## Calculated minimum direct gap and effective electron mass for crystals that contain oxygen

In this exercise we look at 10 crystals that contain oxygen. Their minimum direct gap and effective electron mass were calculated with optB88-vdW, using VASP 6.6.1, and are listed in the table. Structures were not relaxed with the method used here but earlier, with PBE.

```
crystal              minimum direct gap (eV)  electron mass (mₑ)
TaNbAg2O6 (R3)                         2.166                0.89
HfSnPb2O6 (P4/mmm)                     2.562                0.29
ZrSnPb2O6 (Pmm2)                       2.253                0.47
LiZr2BiO6 (P4/mmm)                     2.379                0.46
Ba3Ti2SnO9 (P4/mmm)                    1.962                0.67
GaCuSiO4 (Cc)                          1.076                1.40
TiSnPb2O6 (Pmm2)                       1.903                0.63
LuAl3O6 (R3)                           5.120                0.39
ZrTi3O8 (P-4m2)                        2.204                0.70
NaZr2BiO6 (P4/mmm)                     2.382                0.43
```

- On the whole, the effective electron mass is smaller where the minimum direct gap is larger.
- Against this tendency, TaNbAg2O6 has a larger minimum direct gap than TiSnPb2O6 (2.166 eV against 1.903 eV) and still a larger effective electron mass (0.89 mₑ against 0.63 mₑ).
- Of all the crystals listed, GaCuSiO4 has the largest effective electron mass (1.40 mₑ) and HfSnPb2O6 the smallest (0.29 mₑ).